Calculated values of band gaps across crystals that contain gallium

Using VASP at the LAK level, we calculated the band gaps of 10 crystals that contain gallium. The results are tabulated below. These calculations start from structures that had already been relaxed with PBEsol. Note on the mean atomic mass: it follows from the composition and is not an output of the calculations.

| crystal | structure | band gap (eV) | mean atomic mass (u) |
|---|---|---|---|
| BaGaBCl2O3 | P6_3/m | 5.11 | 42.09 |
| AlGa2InO6 | R3 | 3.67 | 37.72 |
| LuGa2InO6 | P-3m1 | 2.82 | 52.52 |
| ScGaInN3 | Cm | 2.14 | 45.25 |
| Ga5As4P | R3m | 1.59 | 67.93 |
| GaIn2As3 | I-4m2 | 0.70 | 87.35 |
| GaMo4Se8 | F-43m | 0.00 | 83.48 |
| ScGa3 | Cu3Au type | 0.00 | 63.53 |
| AlGa3Sb2N2 | Cmm2 | 0.00 | 63.46 |
| GaBSbN | R3m | 0.00 | 54.08 |

The 3 crystals that contain oxygen have a mean band gap of 3.87 eV, compared with 0.63 eV for the rest. Crystals with a larger band gap generally have a lower mean atomic mass, although the trend is not without exceptions. For Ga5As4P and GaBSbN the pattern is reversed: Ga5As4P has the larger band gap (1.59 eV vs 0.00 eV) but the higher mean atomic mass (67.93 u vs 54.08 u). A second departure from the trend is found for GaIn2As3 and ScGa3. Although the band gap of GaIn2As3 is larger (0.70 eV compared with 0.00 eV), its mean atomic mass is higher, at 87.35 u against 63.53 u for ScGa3.